# Table of density and mean nearest-neighbour distance for crystals that contain caesium

For 8 crystals that contain caesium, we calculated the density and mean nearest-neighbour distance with PET-OMAD-S in UPET 0.3.1, and the results are gathered in the table below. A word of caution: such calculations say nothing about whether all of these crystals can be made, and some of them exist only on paper.

| crystal | density (g/cm³) | mean nearest-neighbour distance (Å) |
|---|---|---|
| Cs2NaYF6 (Fm-3m) | 4.463 | 2.386 |
| CsRbCu2S4 (Amm2) | 3.032 | 2.481 |
| Cs2InAgBr3Cl3 (Fmm2) | 4.581 | 2.833 |
| Cs2YAgCl6 (Fm-3m) | 3.799 | 2.839 |
| Cs2NaYCl6 (Fm-3m) | 3.236 | 2.849 |
| Cs2AgSbBr6 (Fm-3m) | 4.758 | 2.990 |
| Cs2NaYBr6 (Fm-3m) | 4.026 | 3.006 |
| Cs2NaInI6 (P4/mmm) | 4.423 | 3.122 |

In this table, the density and the mean nearest-neighbour distance show no clear relation to each other.